## Computed band gaps of crystals of space group I4_1/amd

The band gaps of 7 crystals of space group I4_1/amd were calculated with PBEsol in FLEUR MaX-R8.1 and are gathered in the table that follows. Before these calculations, each structure was relaxed with r2SCAN. The column of mean atomic masses is derived from the formulas and is independent of the calculations.

```
crystal	mean atomic mass (u)	band gap (eV)
LiAlO2	16.5	6.1
LiGaO2	27.2	3.4
MnB	32.9	0.0
LiInO2	38.4	1.9
HfZnN2	68.0	1.0
Sn	118.7	0.0
Pb	207.2	0.0
```

For LiAlO2 6.1 eV, LiGaO2 3.4 eV, LiInO2 1.9 eV, the band gap drops at every step as the changing element moves further down its group. On the whole, the band gap runs against the mean atomic mass. Where the mean atomic mass is higher, the band gap is usually smaller. Not every pair follows it, however. For HfZnN2 the mean atomic mass is 68.0 u and for MnB it is 32.9 u, so HfZnN2 has the higher mean atomic mass, but its band gap of 1.0 eV is larger than the 0.0 eV found for MnB. Averaged over the 3 crystals that contain oxygen, the band gap is 3.8 eV, against 0.2 eV for the rest.